**Silicon vacancies: outward shift of the neighbours, maximum shift of a host atom and defect formation energy**

For 13 silicon vacancies I ran MACE-MPA-0 calculations in MACE. The table gives the resulting outward shift of the neighbours, maximum shift of a host atom and defect formation energy.

| crystal | crystal structure | defect | mean outward shift of neighbours (Å) | max. shift of a host atom (Å) | defect formation energy (eV) |
|---|---|---|---|---|---|
| LaMg4Si3 | P4/mmm | Si vacancy (8-fold site), cell of 31 atoms | -0.08 | 0.08 | 1.1 |
| SrAg2Si2 | I4/mmm | Si vacancy, cell of 24 atoms | 0.08 | 0.11 | 1.2 |
| Si4Ge3C | Amm2 | Si vacancy (next to 2 C), cell of 31 atoms | 0.63 | 0.63 | 1.3 |
| Co3NiSi4 | R3 | Si vacancy (next to 6 Co, 1 Ni and 6 Si), cell of 31 atoms | -0.02 | 0.12 | 1.5 |
| Co3NiSi8 | Pm-3m | Si vacancy, cell of 23 atoms | 0.04 | 0.06 | 1.9 |
| WMoSi4 | Cmmm | Si vacancy (next to 3 Mo, 5 Si and 2 W), cell of 35 atoms | -0.01 | 0.10 | 2.1 |
| Si8Ge3Sn | P3m1 | Si vacancy (site 6 of 8), cell of 35 atoms | -0.27 | 0.40 | 2.1 |
| Si3Ge | R3m | Si vacancy (next to 3 Ge and 1 Si), +1% biaxial strain in the (0001) plane, cell of 51 atoms | -0.30 | 0.33 | 2.2 |
| RuWSi | P-62m | Si vacancy (9-fold site), cell of 26 atoms | -0.11 | 0.28 | 2.3 |
| Ta3Ni2Si | Fd-3m | Si vacancy, cell of 23 atoms | -0.04 | 0.04 | 3.6 |
| VSi3C4 | P3m1 | Si vacancy (site 2 of 3), cell of 31 atoms | 0.24 | 0.44 | 5.7 |
| Si5GeN8 | R-3m | Si vacancy (6-fold site), cell of 27 atoms | 0.15 | 0.21 | 8.4 |
| ZrSi3O8 | Cmmm | Si vacancy (site 2 of 2), cell of 23 atoms | 0.13 | 0.23 | 11.1 |

The outward shift of the neighbours ranges from -0.30 Å for the Si vacancy in Si3Ge to 0.63 Å for the Si vacancy in Si4Ge3C. The outward shift of the neighbours does not track the maximum shift of a host atom here, as far as I can see. The energies assume neutral defects. Atoms added or removed come from or go to the pure elements.